**Calculated formation energy and mean nearest-neighbour distance for crystals of space group Pm**

I used VASP 6.6.1 with PBE to calculate the formation energy and mean nearest-neighbour distance of the 11 crystals of space group Pm in this table.

```
crystal       formation energy (eV/atom)  mean nearest-neighbour distance (Å)
ScAlGaInN4                         -0.80                               1.9756
SiGe5P8                             0.20                               2.3286
Co2Ag3PdSn2                         0.09                               2.6817
Si3Pb3N8                            0.19                               1.8649
TiCo2PtSi4                         -0.50                               2.3481
In3Ag5O4                           -0.33                               2.1435
Cs3KAg2Sb2                         -0.40                               3.2901
Ge6SnPb                             0.12                               2.5586
Y2AlGa3In2N8                       -0.58                               2.0222
Co3Ni4PtSi4                        -0.51                               2.3190
NiPdRu6Si4                         -0.40                               2.4403
```

Of all entries, SiGe5P8 comes out with the highest formation energy (0.20 eV/atom). The lowest formation energy is that of ScAlGaInN4, at -0.80 eV/atom. Set side by side, the mean nearest-neighbour distances and formation energies of these crystals show no clear pattern. SiGe5P8 and TiCo2PtSi4 have nearly the same mean nearest-neighbour distance (2.3286 Å and 2.3481 Å) but clearly different formation energies: 0.20 eV/atom and -0.50 eV/atom. The 3 crystals that contain indium have a mean formation energy of -0.57 eV/atom, the others one of -0.15 eV/atom.